**Surface energy and mean nearest-neighbour distance of films with (001) faces that contain sulfur**

We tabulate the surface energy and mean nearest-neighbour distance for 10 films with (001) faces that contain sulfur. Every entry was calculated. The method is SevenNet-l3i5, and the program is SevenNet.

| crystal | crystal structure | film | surface energy (J/m²) | mean nearest-neighbour distance (Å) |
|---|---|---|---|---|
| LuS(001) | rock salt | 21.2 Å | 0.520 | 2.6524 |
| MnS(001) | rock salt | 5.1 Å | 0.199 | 2.5733 |
| S(001) | Cmmm | 10.3 Å | -0.287 | 2.3646 |
| MnS2(001) | Pa-3 | 10.9 Å | 0.730 | 2.2981 |
| BaAg2SnS4(001) | I222 | 4.2 Å | 0.199 | 2.5210 |
| V4GaS8(001) | F-43m | 14.6 Å | 0.279 | 2.2976 |
| CuS2(001) | Pa-3 | 5.8 Å | 0.125 | 2.1625 |
| CoSbS(001) | P2_13 | 8.8 Å | 0.586 | 2.3275 |
| NbS2(001) | rutile | 4.9 Å | 0.782 | 2.3724 |
| Pd4S(001) | P-42_1c | 8.3 Å | 1.038 | 2.2838 |

Knowing the mean nearest-neighbour distance does not help to predict the surface energy for these crystals. S(001) and NbS2(001) have nearly the same mean nearest-neighbour distance, 2.3646 Å and 2.3724 Å. Their surface energy differs clearly, -0.287 J/m² against 0.782 J/m².